Computed lattice parameter a, density and band gap for crystals of space group P4/nmm

Calculations with LDA, run in ABINIT 10.8.3, provide the lattice parameter a, density and band gap of the 10 crystals of space group P4/nmm below. Band gaps calculated with LDA are usually smaller than measured ones.

\begin{tabular}{lrrr}
\hline
crystal & a (Å) & density (g/cm³) & band gap (eV) \\
\hline
LiBeSb & 3.9779 & 4.5 & 0.656 \\
HfAu & 3.4260 & 17.2 & 0.000 \\
KCdP & 4.3486 & 4.2 & 0.562 \\
HfCd & 3.0130 & 12.2 & 0.000 \\
KCdAs & 4.4463 & 4.9 & 0.158 \\
LiBeAs & 3.6721 & 3.7 & 0.925 \\
KCdSb & 4.7004 & 5.1 & 0.000 \\
KCdBi & 4.7965 & 6.4 & 0.000 \\
BaIF & 4.5638 & 5.9 & 3.663 \\
LiBeP & 3.5454 & 2.1 & 1.035 \\
\hline
\end{tabular}

Knowing the band gap of a crystal here says little about its lattice parameter a.